### Crystals that contain bismuth: calculated maximum zone-centre phonon frequency without LO shift, elastic constant C44 and elastic constant C11

This table collects calculated maximum zone-centre phonon frequency without LO shift, elastic constant C44 and elastic constant C11 for 10 crystals that contain bismuth, obtained with MACE-MPA-0 in MACE 0.3.16.

| crystal | max. phonon at Γ, no LO shift (cm⁻¹) | C44 (GPa) | C11 (GPa) |
|---|---|---|---|
| InBi (zinc blende) | 137.52 | 17.75 | 43 |
| La3BiCl4O4 (I4mm) | 496.09 | 17.92 | 136 |
| AlIn2Bi3 (P3m1) | 230.38 | 10.18 | 51 |
| Zn4Bi2S (P4/mmm) | 188.28 | 7.48 | 74 |
| RhBiSO2 (P4mm) | 417.96 | 6.27 | 181 |
| In3Pd8Bi (P-6m2) | 173.94 | 10.76 | 166 |
| SrCa2BiP (P4/mmm) | 266.35 | 0.59 | 62 |
| BaFe2BiP (I4mm) | 371.12 | 37.04 | 103 |
| Al4BiSbAs2 (R3m) | 338.79 | 21.33 | 90 |
| AlCoBi2O6 (P4/mmm) | 609.33 | 88.68 | 262 |

Of all entries, AlCoBi2O6 has the highest elastic constant C11 (262 GPa) and InBi the lowest elastic constant C11 (43 GPa). The maximum zone-centre phonon frequency without LO shift and the elastic constant C11 tend to rise together across the table. SrCa2BiP and In3Pd8Bi are one exception to this tendency: SrCa2BiP has the higher maximum zone-centre phonon frequency without LO shift (266.35 cm⁻¹ against 173.94 cm⁻¹), yet its elastic constant C11 is lower (62 GPa against 166 GPa). The 3 crystals that contain oxygen have a mean elastic constant C11 of 193 GPa. The others have a mean elastic constant C11 of 84 GPa.